For 18 crystals that contain selenium I computed density and mean nearest-neighbour distance at the PET-OMat-S level in UPET. The table gives the values. Unlike the other values, the mean atomic mass follows from the formula alone.

```
crystal             density (g/cm³)  mean atomic mass (u)  mean nearest-neighbour distance (Å)
Mg2SeS (P3m1)                  2.66                  39.9                                2.500
MgZn3SeS3 (Pm)                 3.78                  49.4                                2.391
Mg2GaCuSe4 (I-42m)             4.18                  62.2                                2.493
MgPbTeSe (P3m1)                4.84                 109.5                                2.749
CdAg2SiSe2S2 (C2)              4.90                  72.3                                2.353
Cd3Se2S (P3m1)                 5.10                  87.9                                2.633
ZnCdSe2 (P-4m2)                5.23                  83.9                                2.548
CuSbSe2 (P3m1)                 5.36                  85.8                                2.516
BaCoSeO (Cmcm)                 5.56                  72.8                                2.350
Ge4Te2SeS (C2/m)               5.62                  82.1                                2.834
In2Se3 (Immm)                  5.64                  93.3                                2.735
Cr2CuSe4 (spinel)              5.72                  69.1                                2.427
Zn3Te2Se (C222)                5.93                  88.4                                2.625
Cu8Te3SeS4 (Cmm2)              6.17                  68.6                                2.394
Cd2SeS (C2/m)                  6.24                  84.0                                2.734
ZnTlAsSe (R3m)                 6.26                 105.9                                2.557
Pb5Te2Se3 (R-3m)               7.90                 152.8                                3.166
IrTeSe (Cm)                    9.89                 132.9                                2.565
```

Sorting by mean atomic mass shows a tendency: the crystals with a higher mean atomic mass mostly have a larger mean nearest-neighbour distance. ZnTlAsSe and Ge4Te2SeS are an exception. ZnTlAsSe has the higher mean atomic mass (105.9 u against 82.1 u). Yet its mean nearest-neighbour distance is smaller, at 2.557 Å against 2.834 Å. The largest mean nearest-neighbour distance in the table belongs to Pb5Te2Se3 (3.166 Å), the smallest to BaCoSeO (2.350 Å). These calculations do not show whether all of these crystals can be made, and some of them exist only on paper.